### Calculated lattice parameter a and Fermi velocity for crystals of the NiAs type

Here are 11 crystals of the NiAs type, and for each one we've got the lattice parameter a and Fermi velocity, computed with LDA using CP2K.

```
crystal  a (Å)  mean Fermi velocity (×10⁵ m/s)
BP        3.02                            10.4
GaAs      3.69                             8.6
BiSe      3.86                             8.5
InP       3.80                             7.3
ZnTe      3.98                             5.9
CoAs      3.49                             4.8
CrSb      3.92                             4.7
ZrGe      3.73                             4.5
ZrSe      3.46                             4.3
FeP       3.25                             3.2
TiSb      3.95                             2.6
```

There's no obvious trend connecting lattice parameter a with Fermi velocity in these data. With lattice parameter a at 3.98 Å and 3.95 Å, ZnTe and TiSb are practically twins there, but not in Fermi velocity, where they have 5.9 ×10⁵ m/s and 2.6 ×10⁵ m/s.